Exercise: maximum shift of a host atom and density of states near the Fermi level for a set of point defects in crystals that contain scandium

The table below listed the maximum shift of a host atom and density of states near the Fermi level of 12 point defects in crystals that contain scandium, all calculated with r2SCAN in VASP 6.6.1.

| crystal | crystal structure | defect | max. shift of a host atom (Å) | DOS within 0.4 eV of the Fermi level (states/eV per atom) |
|---|---|---|---|---|
| ScBe5 | P6/mmm | N interstitial, cell of 37 atoms | 0.19 | 0.22 |
| ScAs | rock salt | Sc vacancy, cell of 31 atoms | 0.03 | 0.22 |
| ScAg | CsCl type | Ag vacancy, cell of 31 atoms | 0.06 | 0.86 |
| ScAuGe | P6_3mc | Sc vacancy, cell of 35 atoms | 0.16 | 0.22 |
| Sc3ZrN4 | Pm-3m | N vacancy (next to 4 Sc and 2 Zr), cell of 31 atoms | 0.10 | 0.16 |
| ScCd3 | P6_3/mmc | Cd interstitial, cell of 25 atoms | 2.08 | 0.48 |
| Mg2Sc | P6_3/mmc | Ar interstitial, cell of 25 atoms | 0.37 | 0.86 |
| ScAl3 | Cu3Au type | Sc-on-Al antisite, cell of 32 atoms | 0.08 | 0.35 |
| ScBC | P6_3/mmc | B vacancy, cell of 23 atoms | 0.09 | 0.21 |
| Sc4Ir7Si6 | Im-3m | Sc-on-Si antisite, cell of 34 atoms | 0.38 | 0.41 |
| Ba3Sc2HfO9 | P-3m1 | Hf-on-Sc antisite, cell of 30 atoms | 0.04 | 0.70 |
| MgSc7 | P-6m2 | H interstitial, cell of 25 atoms | 0.02 | 1.60 |

Comparing the columns for density of states near the Fermi level and maximum shift of a host atom revealed no clear tendency in either direction. The highest density of states near the Fermi level in the table belonged to the H interstitial in MgSc7, at 1.60 states/eV per atom, while the N vacancy in Sc3ZrN4 had the lowest density of states near the Fermi level, at 0.16 states/eV per atom.